# Volume per atom and density across a set of crystals of space group Amm2 that contain nickel

I ran MEAM calculations in LAMMPS 22 Jul 2025 for 8 crystals of space group Amm2 that contain nickel, and the table gives the resulting volume per atom and density.

```
crystal      volume per atom (Å³)  density (g/cm³)
Fe3Co4Ni                    11.36              8.4
MnFe2Co2Ni7                 11.27              8.5
Ti3Ni5                      12.83              7.1
MnFe3CoNi3                  11.60              8.2
TiAlNi                      14.07              5.3
Fe4CoNi                     11.63              8.1
TiAl4Ni                     15.01              4.0
MnCoNi6                     11.11              8.7
```

In terms of density, MnCoNi6 was at the top with 8.7 g/cm³ and TiAl4Ni at the bottom with 4.0 g/cm³. Ordering the table by density gave precisely the reverse sequence of ordering it by volume per atom. The 3 crystals that contain titanium had a mean density of 5.5 g/cm³, against 8.4 g/cm³ for the rest.